Each row of the table is one of 10 point defects in crystals that contain zinc, and the columns give the change in volume per atom and distance to the site's neighbours. These numbers were not measured but calculated, with MACE-MPA-0+D3(BJ) in MACE 0.3.16.

| crystal | crystal structure | defect | change in volume (%) | mean distance to neighbours (Å) |
|---|---|---|---|---|
| Zn5CdSe3S3 | P3m1 | 20% Ga | 2.8 | 2.48 |
| MgZn4O5 | R3m | In-doped, cell of 30 atoms | 2.3 | 2.09 |
| MgZn5O6 | Cm | 16.7% N | -0.3 | 1.95 |
| ZnCdTe2 | P3m1 | In-doped, cell of 32 atoms | -0.3 | 2.81 |
| ZnCu2O4 | I4_1/amd | In-doped, cell of 28 atoms | 1.9 | 2.09 |
| Zn3CdSeS3 | Cm | 16.7% P | 0.7 | 2.38 |
| MgZn3O4 | Pm | 25% N | 0.6 | 1.99 |
| ZnS | wurtzite | 5.56% Au | 0.8 | 2.46 |
| ZnHg3Se2S2 | Pmm2 | P-doped, cell of 32 atoms | -0.1 | 2.42 |
| ZnO | zinc blende | Y-doped, cell of 32 atoms | 2.9 | 2.15 |

If we compare the distance to the site's neighbours with the change in volume per atom, no clear pattern appears. Knowing one of them here does not tell us much about the other.